The entries in the table are the band gaps of 20 crystals that contain phosphorus, computed with PBEsol+SOC in GPAW. The geometries entering these calculations come from an earlier relaxation with PBE. The mean atomic mass in the table is not a result of the calculations but follows directly from the chemical formula.

| crystal | mean atomic mass (u) | band gap (eV) |
|---|---|---|
| InP (rock salt) | 73 | 0.00 |
| In2SbP (R-3m) | 96 | 0.00 |
| Al2GaInP4 (P-42m) | 45 | 1.36 |
| AlInP2 (P-4m2) | 51 | 1.45 |
| AlB2SbP2 (P3m1) | 39 | 0.38 |
| GaP (zinc blende) | 50 | 1.51 |
| TaNbP2 (P-6m2) | 84 | 0.00 |
| Ga2AsP (R3m) | 61 | 0.62 |
| AlGa3As2P2 (Cm) | 56 | 0.93 |
| AlP (wurtzite) | 29 | 1.82 |
| MgSnP2 (I-42d) | 51 | 1.10 |
| Al2GaInP4 (P-4m2) | 45 | 1.47 |
| In4As3P (Amm2) | 89 | 0.00 |
| GaBP2 (R3m) | 36 | 0.35 |
| MgSiP2 (I-42d) | 29 | 1.24 |
| Nb4AsP3 (C2) | 67 | 0.00 |
| Mg2SiSnP4 (I-4) | 40 | 1.55 |
| GaAlP2 (P-4m2) | 40 | 1.49 |
| GaP (R-3m) | 50 | 0.68 |
| BaNi2P2 (I4/mmm) | 63 | 0.00 |

Crystals with a larger band gap tend to have a lower mean atomic mass, although the trend is not without exceptions. An exception is found in AlInP2 and GaBP2, where the crystal with the larger band gap, AlInP2 (1.45 eV against 0.35 eV), has the higher mean atomic mass, 51 u against 36 u. The 7 crystals that contain aluminium have a mean band gap of 1.27 eV, compared with 0.54 eV for the rest.